# A look at electron affinity, ionisation energy and band gap across films with (010) faces that contain oxygen

This table lists electron affinity, ionisation energy and band gap for 8 films with (010) faces that contain oxygen, all calculated with PBE0@PBE in GPAW 26.7.0. Before any of this, the crystal structures were relaxed using PBE.

```json
[
  {"crystal": "SiCO4(010)", "crystal structure": "Cc", "film": "7.8 Å", "electron affinity (eV)": 1.8, "ionisation energy (eV)": 10.34, "band gap (eV)": 8.53},
  {"crystal": "MgBe3O4(010)", "crystal structure": "Cm", "film": "7.1 Å", "electron affinity (eV)": 1.3, "ionisation energy (eV)": 7.58, "band gap (eV)": 6.29},
  {"crystal": "Sr2HfO4(010)", "crystal structure": "Pbam", "film": "5.2 Å", "electron affinity (eV)": 1.0, "ionisation energy (eV)": 5.69, "band gap (eV)": 4.65},
  {"crystal": "ZrO2(010)", "crystal structure": "P2_1/c", "film": "5.2 Å", "electron affinity (eV)": 1.0, "ionisation energy (eV)": 5.45, "band gap (eV)": 4.42},
  {"crystal": "Ta2O5(010)", "crystal structure": "Pmmn", "film": "6.6 Å", "electron affinity (eV)": 2.8, "ionisation energy (eV)": 7.24, "band gap (eV)": 4.41},
  {"crystal": "SiO2(010)", "crystal structure": "Cc", "film": "13.2 Å", "electron affinity (eV)": 4.0, "ionisation energy (eV)": 8.31, "band gap (eV)": 4.30},
  {"crystal": "GeO2(010)", "crystal structure": "Pbcn", "film": "8.1 Å", "electron affinity (eV)": 5.9, "ionisation energy (eV)": 9.50, "band gap (eV)": 3.60},
  {"crystal": "Mg3CdO4(010)", "crystal structure": "C2/m", "film": "7.7 Å", "electron affinity (eV)": 3.2, "ionisation energy (eV)": 6.19, "band gap (eV)": 2.99}
]
```

Band gap and electron affinity mostly pull in opposite directions in this table. It doesn't hold for SiCO4(010) compared with ZrO2(010). Its band gap is larger (8.53 eV against 4.42 eV), yet its electron affinity, at 1.8 eV, is larger than that of ZrO2(010), at 1.0 eV. SiCO4(010) has the largest band gap here, 8.53 eV. At the other end is Mg3CdO4(010), with 2.99 eV.